Films with (11-20) faces that contain selenium compared by minimum direct gap and electron affinity

Calculations with PBEsol+D3(BJ) in GPAW provided the minimum direct gap and electron affinity of 8 films with (11-20) faces that contain selenium, which are summarized in the table below. Structural relaxation had been done separately, with r2SCAN, prior to the calculations reported here.

| crystal | crystal structure | film | minimum direct gap (eV) | electron affinity (eV) |
|---|---|---|---|---|
| MgBeSe2(11-20) | P3m1 | 11.6 Å | 2.9 | 2.968 |
| ZnBeCdSe3(11-20) | P3m1 | 4.0 Å | 2.5 | 3.546 |
| Zn2TeSe(11-20) | P3m1 | 8.4 Å | 1.9 | 3.656 |
| Zn3SeS2(11-20) | P3m1 | 7.7 Å | 2.2 | 3.718 |
| ZnCdSe2(11-20) | P3m1 | 10.3 Å | 1.5 | 4.221 |
| CdSe(11-20) | wurtzite | 8.6 Å | 1.6 | 4.314 |
| ZnHgTeSe(11-20) | P3m1 | 8.6 Å | 1.1 | 4.355 |
| CdHgSeS(11-20) | P3m1 | 8.5 Å | 1.2 | 4.549 |

At the upper end of the electron affinity column stands CdHgSeS(11-20) with 4.549 eV. At the lower end stands MgBeSe2(11-20) with 2.968 eV. The electron affinity and the minimum direct gap tend to move in opposite directions: a larger electron affinity usually comes with a smaller minimum direct gap. Not every pair follows the rule. For Zn3SeS2(11-20) the electron affinity is 3.718 eV and for Zn2TeSe(11-20) it is 3.656 eV, yet the minimum direct gap of Zn3SeS2(11-20) (2.2 eV) is larger than that of Zn2TeSe(11-20) (1.9 eV). If the table is split into the 4 crystals that contain cadmium and the remainder, the mean electron affinity is 4.157 eV in the first group and 3.674 eV in the second.